**Films that contain potassium: minimum direct gap, electron affinity and surface energy**

For 6 films that contain potassium I calculated the minimum direct gap, electron affinity and surface energy with PBEsol, using GPAW, and collected the results below.

```
crystal,crystal structure,film,minimum direct gap (eV),electron affinity (eV),surface energy (J/m²)
KSbO2(001),C2/c,9.2 Å,2.0,2.5,0.336
KCl(110),CsCl type,10.6 Å,4.4,1.2,0.208
K4ZnP2(11-20),R-3m,11.2 Å,0.7,2.1,0.315
K2BrCl(11-20),R-3m,6.8 Å,3.9,1.6,0.260
K2MgCl4(100),I4/mmm,4.9 Å,5.1,1.7,0.153
KY2AgO4(010),C2/m,5.1 Å,1.2,2.0,1.311
```

As a rule, though with exceptions, the minimum direct gap is smaller where the surface energy is higher. Compare KSbO2(001) and K4ZnP2(11-20): KSbO2(001) has a surface energy of 0.336 J/m² and K4ZnP2(11-20) one of 0.315 J/m², so KSbO2(001) has the higher surface energy. Its minimum direct gap is larger, though: 2.0 eV for KSbO2(001), 0.7 eV for K4ZnP2(11-20).